Calculated gap between filled and empty levels and maximum atomic spin moment for point defects in crystals that contain oxygen

For 10 point defects in crystals that contain oxygen, gap between filled and empty levels and maximum atomic spin moment were calculated with r2SCAN0 using the unnamed code. The results are given below. Structures used in these calculations had been relaxed with PBEsol.

| crystal | crystal structure | defect | gap between filled and empty levels (eV) | max. spin moment of an atom (μB) |
|---|---|---|---|---|
| SiCO4 | P2 | Si vacancy (site 2 of 2), cell of 35 atoms | 4.42 | 0.665 |
| GaInO3 | C2/m | 12.5% Zn | 1.67 | 0.604 |
| Li2PNO2 | Cmc2_1 | Sn-doped, cell of 36 atoms | 1.59 | 0.484 |
| Al3GaO6 | R3 | Cd-doped, cell of 40 atoms | 0.00 | 0.142 |
| LaGaO3 | Imma | Ti-doped, cell of 30 atoms | 4.32 | 0.733 |
| BaMnO3 | cubic perovskite | O interstitial, cell of 41 atoms | 2.42 | 2.599 |
| ZrHf2TiO8 | P-42m | Cu interstitial, cell of 49 atoms | 0.00 | 0.347 |
| La2Ti2O7 | Cmc2_1 | 7.14% N | 3.07 | 0.627 |
| Zr3GeO8 | Cmmm | Zr vacancy (site 1 of 2), cell of 23 atoms | 2.56 | 0.966 |
| AlGaCu2O4 | C2/m | Al vacancy, +2.4% biaxial strain in the (10-10) plane, cell of 31 atoms | 0.00 | 0.344 |

Crystals with a larger gap between filled and empty levels mostly have a larger maximum atomic spin moment as well. Compare the Si vacancy in SiCO4 (gap between filled and empty levels 4.42 eV, maximum atomic spin moment 0.665 μB) with the O interstitial in BaMnO3 (gap between filled and empty levels 2.42 eV, maximum atomic spin moment 2.599 μB). Here the crystal with the larger gap between filled and empty levels has the smaller maximum atomic spin moment.